**Computed volume per atom and lattice parameter c of selected crystals of space group P-62m that contain silicon**

This table collects calculated volume per atom and lattice parameter c for 6 crystals of space group P-62m that contain silicon. All values come from OFR2 calculations carried out in VASP 6.6.1.

```
crystal,volume per atom (Å³),c (Å)
Sc2Si,19.93,3.8771
Zr2Si,19.50,3.7622
Zr3Ti3SiGe2,17.66,3.7359
Ti3Ta3SiGe2,15.85,3.5720
Ti2Si,15.46,3.4405
Mo2Si,14.41,3.1610
```

At one end of the range stands Sc2Si, with a volume per atom of 19.93 Å³. At the other stands Mo2Si, with 14.41 Å³. Without exception, sorting the table by volume per atom gives the same order as sorting it by lattice parameter c.